Computed change in volume per atom and distance to the site's neighbours for point defects in crystals that contain carbon

Listed below are the change in volume per atom and distance to the site's neighbours of 10 point defects in crystals that contain carbon, as calculated with MACE-MPA-0 in MACE.

```
crystal    crystal structure                      defect  change in volume (%)  mean distance to neighbours (Å)
CO2                     Ima2                     6.25% P                  4.55                            1.897
TiSiC2                   R3m                     6.25% N                 -0.48                            1.950
VCrSiC                   R3m                    14.3% Ta                  1.27                            2.178
HfTi2CN2               P-3m1   W-doped, cell of 24 atoms                 -1.70                            2.187
Nb2Mo2CN3               P3m1                     12.5% V                 -1.23                            2.187
Ti3WC4                  R-3m   B-doped, cell of 32 atoms                  0.66                            2.208
TaNbC2                 P-6m2                     12.5% O                 -0.35                            2.221
Hf4CN3                I4/mmm                     6.67% B                  0.91                            2.302
Si7Ge6C                   Cm                    7.14% Ga                  0.41                            2.421
Ti3GeC2             P6_3/mmc  In-doped, cell of 48 atoms                  1.12                            2.974
```

The largest change in volume per atom in the table is found for CO2 with 6.25% P (4.55 %), and the smallest change in volume per atom for W-doped HfTi2CN2 (-1.70 %). When the crystals are compared by change in volume per atom, no consistent pattern in the distance to the site's neighbours emerges.